Calculated minimum optical phonon frequency and mean nearest-neighbour distance of crystals that contain selenium

What follows is a table of 7 crystals that contain selenium together with their minimum optical phonon frequency and mean nearest-neighbour distance. The values are not measured but calculated, using rVV10 as implemented in the unnamed plane-wave code. Unlike the other columns, the mean atomic mass requires no calculation of this kind, since it is fixed by the formula alone.

| crystal | structure | min. optical phonon at Γ (cm⁻¹) | mean nearest-neighbour distance (Å) | mean atomic mass (u) |
|---|---|---|---|---|
| MoSe3 | P2_1/m | 46 | 2.36 | 83.2 |
| Pt3SnSe4S4 | P2/m | 30 | 2.52 | 95.7 |
| PdSeS | Pca2_1 | 27 | 2.32 | 72.5 |
| GeSnSe2 | Pmc2_1 | 25 | 2.66 | 87.3 |
| InSe | P-6m2 | 19 | 2.70 | 96.9 |
| TiGeSe4 | P2/m | -47 | 2.59 | 72.7 |
| SnSe | Cmcm | -55 | 2.77 | 98.8 |

- Of the crystals listed, MoSe3 has the highest minimum optical phonon frequency, 46 cm⁻¹, and SnSe the lowest, at -55 cm⁻¹.
- The minimum optical phonon frequency broadly moves against the mean nearest-neighbour distance, so that crystals whose mean nearest-neighbour distance is larger tend to have a minimum optical phonon frequency that is lower.
- A departure from this tendency is seen for MoSe3 and PdSeS. Of the two, MoSe3 has the larger mean nearest-neighbour distance, 2.36 Å compared with 2.32 Å, whereas its minimum optical phonon frequency, 46 cm⁻¹, is higher than the 27 cm⁻¹ of PdSeS.

Following common practice, the table reports imaginary phonon frequencies as negative values, and each of these indicates that the structure, as given, is not stable.